Calculated values of volume per atom and band gap are reported here for 18 crystals of space group C2. All calculations used r2SCAN as implemented in the unnamed code. The results do not address whether each crystal can be made. Not all of them have been made, and some exist only on paper.

```
crystal        volume per atom (Å³)  band gap (eV)
LaYTa2O8                      13.04          4.615
K4TiCO6                       16.50          4.266
SnC3O8                         9.35          3.674
Ge3SnSe8                      29.34          1.927
K2Ag2SiGeO6                   14.49          1.732
Mg2GeSnAs2P2                  24.78          1.546
Zn2Cd4TeS5                    24.71          1.447
ScPSe2S2                      25.21          1.272
Cd2SiGeAs2P2                  23.17          1.180
Sr3Cu2PbO6                    14.61          0.940
Al2Ga2InSb4As                 28.90          0.644
Au4Br3N3                      20.26          0.206
Nb6Si2CO3                     13.01          0.000
AuPd5C2                       13.54          0.000
HfTiSi3Ge                     15.46          0.000
Li2In4Bi2Se3S                 29.37          0.000
Nb6SiC2O3                     12.20          0.000
V2Mo8Si3Ge3                   14.28          0.000
```

The largest volume per atom in the table belongs to Li2In4Bi2Se3S (29.37 Å³), the smallest to SnC3O8 (9.35 Å³). In this table, band gap and volume per atom appear unrelated. Of the crystals listed, 3 contain selenium. Their mean volume per atom is 27.97 Å³, against 17.22 Å³ for the others.